# Numerical results for crystals of space group Fm-3m that contain platinum: density and lattice parameter a

Calculations with EAM in LAMMPS gave the density and lattice parameter a of 12 crystals of space group Fm-3m that contain platinum, which the table reports.

| crystal | density (g/cm³) | a (Å) |
|---|---|---|
| Ni7Pt | 11.337 | 7.08 |
| CoNi6Pt | 11.306 | 7.09 |
| Au7Pt | 19.533 | 8.12 |
| FeCo6Pt | 11.014 | 7.14 |
| Cu3Pt | 13.315 | 5.77 |
| CuPt7 | 20.489 | 7.74 |
| FeNi6Pt | 11.309 | 7.08 |
| Cu6AuPt | 12.971 | 7.34 |
| Al7Pt | 5.073 | 7.95 |
| AuPt7 | 21.218 | 7.88 |
| Co7Pt | 11.003 | 7.16 |
| PdPt3 | 18.583 | 6.28 |

In this set, the lattice parameter a does not follow the density in any clear way. AuPt7 shows the highest density in the table, 21.218 g/cm³. The lowest density, 5.073 g/cm³, belongs to Al7Pt. The mean density is 17.907 g/cm³ among the 3 crystals that contain gold and 12.603 g/cm³ among the others.